# Calculated defect formation energy and maximum shift of a host atom for point defects in crystals that contain indium

We calculated the defect formation energy and maximum shift of a host atom of 8 point defects in crystals that contain indium with MACE-MPA-0+D3(BJ), using MACE, and list them in the table.

```
crystal      crystal structure                                                                     defect  defect formation energy (eV)  max. shift of a host atom (Å)
Al3Ga2InAs6                 Pm                                 As vacancy (site 5 of 6), cell of 23 atoms                         1.989                            0.6
GaInSe2                 P6_3mc                                        Ga-on-In antisite, cell of 32 atoms                        -0.247                            0.2
GaIn3O6                     R3                          Ga-on-In antisite (site 1 of 3), cell of 40 atoms                        -0.275                            0.2
InGaZnO4                   R3m                                          Zn interstitial, cell of 29 atoms                         3.087                            0.7
GaInAs2                     Cm                                 As vacancy (site 2 of 6), cell of 23 atoms                         2.224                            1.1
MgAlInO4                   R3m                                          Cu interstitial, cell of 29 atoms                         4.423                            0.6
In2CuAgSe4                 I-4                                        Cu-on-Ag antisite, cell of 32 atoms                        -0.018                            0.2
InSe                     P-6m2  In interstitial, +2% biaxial strain in the (0001) plane, cell of 33 atoms                         1.510                            0.3
```

At 4.423 eV, the defect formation energy of the Cu interstitial in MgAlInO4 is the highest in the table. At the other end stands the Ga-on-In antisite in GaIn3O6, whose defect formation energy of -0.275 eV is the lowest. The maximum shift of a host atom and the defect formation energy largely go together: a larger maximum shift of a host atom usually comes with a higher defect formation energy. The As vacancy in GaInAs2 and the Cu interstitial in MgAlInO4 provide a counterexample. The maximum shift of a host atom of the As vacancy in GaInAs2 is larger (1.1 Å against 0.6 Å), but the defect formation energy of the As vacancy in GaInAs2 is lower (2.224 eV against 4.423 eV). The mean defect formation energy is 0.415 eV for the 3 crystals that contain selenium and 2.290 eV for those that do not.

We treat the defects as neutral, and their energies are taken relative to the pure elements with which atoms are exchanged.